Distance to the site's neighbours, change in volume per atom and density of states near the Fermi level of point defects in crystals that contain nitrogen

This table collects distance to the site's neighbours, change in volume per atom and density of states near the Fermi level for 9 point defects in crystals that contain nitrogen, each calculated with r2SCAN+SOC in the unnamed code.

```
crystal  crystal structure                      defect  mean distance to neighbours (Å)  change in volume (%)  DOS within 0.4 eV of the Fermi level (states/eV per atom)
TaMoN               P4/nmm                    6.25% As                           2.4227                 2.658                                                       0.28
TaN                WC type  Se-doped, cell of 36 atoms                           2.3906                 3.517                                                       0.08
HfWN2                P-6m2                      25% Zr                           2.3586                 0.497                                                       0.14
HfN              rock salt  Sb-doped, cell of 54 atoms                           2.3199                 1.077                                                       0.28
W4MoN5                Amm2                      25% Zr                           2.2773                 3.397                                                       0.41
Sc3InN               Pm-3m   O-doped, cell of 40 atoms                           2.2509                -0.160                                                       0.49
WN                 WC type  Zr-doped, cell of 36 atoms                           2.2407                 0.950                                                       0.49
Y8C3N                 R-3m                    3.12% Hf                           2.2081                -1.077                                                       0.70
MoN               P6_3/mmc                     6.25% W                           2.1191                 0.121                                                       0.40
```

Crystals with a larger distance to the site's neighbours mostly have a lower density of states near the Fermi level. The trend does not hold for O-doped Sc3InN and MoN with 6.25% W. Although the distance to the site's neighbours of O-doped Sc3InN is larger (2.2509 Å versus 2.1191 Å), its density of states near the Fermi level is higher (0.49 states/eV per atom versus 0.40 states/eV per atom). The distance to the site's neighbours is largest for TaMoN with 6.25% As and smallest for MoN with 6.25% W, at 2.4227 Å and 2.1191 Å respectively.